# Selenium vacancies: maximum gap near the Fermi level, outward shift of the neighbours and maximum shift of a host atom

For 12 selenium vacancies, the table gives the maximum gap near the Fermi level, outward shift of the neighbours and maximum shift of a host atom obtained from PBE+D3(BJ) calculations in VASP.

```
crystal       crystal structure                                                                   defect  max. gap near the Fermi level (eV)  mean outward shift of neighbours (Å)  max. shift of a host atom (Å)
Mo4Se3S5                   P3m1                               Se vacancy (site 2 of 3), cell of 35 atoms                               0.251                                 -0.03                          0.031
W3MoSe7S                   P3m1                               Se vacancy (site 5 of 7), cell of 35 atoms                               0.224                                 -0.02                          0.046
WMoSe4                    P-6m2                               Se vacancy (next to 3 W), cell of 23 atoms                               0.547                                 -0.08                          0.098
W4TeSe7                      Pm                               Se vacancy (site 4 of 7), cell of 23 atoms                               0.434                                 -0.08                          0.118
Bi3SbTe4Se2                 R3m                               Se vacancy (site 2 of 2), cell of 29 atoms                               0.267                                 -0.13                          0.138
ScSbTe2Se                   R3m                                             Se vacancy, cell of 34 atoms                               0.467                                  0.14                          0.139
HfSe2                 CdI2 type  Se vacancy, −0.75% biaxial strain in the (0001) plane, cell of 26 atoms                               0.601                                  0.29                          0.292
Al3Ga5Se6S2                P3m1                               Se vacancy (site 6 of 6), cell of 47 atoms                               0.587                                 -0.38                          0.383
SnSeS                    P2_1/m                                             Se vacancy, cell of 23 atoms                               0.461                                  0.09                          0.474
Bi2Sb2Te3Se3                 Pm                     Se vacancy (next to 2 Bi and 4 Sb), cell of 29 atoms                               0.353                                 -0.09                          0.486
SbSeI                      Pnma                                             Se vacancy, cell of 23 atoms                               1.256                                 -0.20                          0.525
Sb2Se3                     Pnma                               Se vacancy (3-fold site), cell of 39 atoms                               0.651                                 -0.23                          0.638
```

Where the maximum gap near the Fermi level is larger, the maximum shift of a host atom is usually larger too. Compare the Se vacancy in WMoSe4 and the Se vacancy in Bi2Sb2Te3Se3. Although the maximum gap near the Fermi level of the Se vacancy in WMoSe4 is larger (0.547 eV against 0.353 eV), its maximum shift of a host atom (0.098 Å) is smaller than the 0.486 Å of the Se vacancy in Bi2Sb2Te3Se3.